### Crystals of space group P-42m: band gap, formation energy and volume per atom

Here we have calculated the band gap, formation energy and volume per atom for 8 crystals of space group P-42m, using PBE as the method and VASP 6.6.1 as the program, and collected the results in a table. Keep in mind that PBE tends to overestimate volumes a little, which makes the densities come out slightly too low.

<table>
<tr><th>crystal</th><th>band gap (eV)</th><th>formation energy (eV/atom)</th><th>volume per atom (Å³)</th></tr>
<tr><td>GeSnC14</td><td>1.778</td><td>1.0126</td><td>7.67</td></tr>
<tr><td>AlIn7P8</td><td>0.733</td><td>-0.2791</td><td>25.63</td></tr>
<tr><td>CaCdSn6S8</td><td>0.454</td><td>-0.4233</td><td>33.14</td></tr>
<tr><td>MgCd5As4</td><td>0.000</td><td>-0.0212</td><td>26.49</td></tr>
<tr><td>MgZn5Sb4</td><td>0.000</td><td>0.0663</td><td>26.46</td></tr>
<tr><td>TiSi2Ge4Sn</td><td>0.000</td><td>0.1947</td><td>24.49</td></tr>
<tr><td>AlIn7N8</td><td>0.000</td><td>-0.0658</td><td>15.30</td></tr>
<tr><td>AlIn7As8</td><td>0.000</td><td>-0.2677</td><td>28.78</td></tr>
</table>

There is a clear inverse trend between the formation energy and the volume per atom. On the whole, the crystals with a higher formation energy show a smaller volume per atom. An exception can be found in MgCd5As4 and AlIn7P8. With -0.0212 eV/atom, MgCd5As4 has a higher formation energy than AlIn7P8 with -0.2791 eV/atom, yet its volume per atom (26.49 Å³) is larger than the volume per atom of AlIn7P8 (25.63 Å³). The tendency also fails for MgZn5Sb4 compared with AlIn7N8. Here MgZn5Sb4 is the crystal with the higher formation energy (0.0663 eV/atom versus -0.0658 eV/atom), and still its volume per atom is larger, since it comes to 26.46 Å³, whereas AlIn7N8 has 15.30 Å³.